# Crystals of four elements: effective hole mass and band gap

This table shows the effective hole mass and band gap of 7 crystals of four elements. None of the values is measured: all were calculated in Quantum ESPRESSO with rev-vdW-DF2.

<table>
<tr><th>crystal</th><th>structure</th><th>hole mass (mₑ)</th><th>band gap (eV)</th></tr>
<tr><td>TaSn2SbO6</td><td>Amm2</td><td>0.7</td><td>1.3</td></tr>
<tr><td>WMoTe2S2</td><td>Cm</td><td>1.5</td><td>0.8</td></tr>
<tr><td>SiAs2TeO8</td><td>Pm</td><td>0.8</td><td>1.6</td></tr>
<tr><td>ZrHfPtSe6</td><td>R3</td><td>0.3</td><td>0.6</td></tr>
<tr><td>Si2Sb2Te3S3</td><td>P1</td><td>0.6</td><td>0.6</td></tr>
<tr><td>Zn3Bi2S2Cl8</td><td>C2/m</td><td>1.5</td><td>2.6</td></tr>
<tr><td>MoSiN2Cl4</td><td>Amm2</td><td>1.3</td><td>1.8</td></tr>
</table>

Crystals with a larger effective hole mass tend to have a larger band gap as well. An exception is WMoTe2S2. Its effective hole mass (1.5 mₑ) is larger than that of SiAs2TeO8 (0.8 mₑ), while its band gap (0.8 eV) is smaller than that of SiAs2TeO8 (1.6 eV).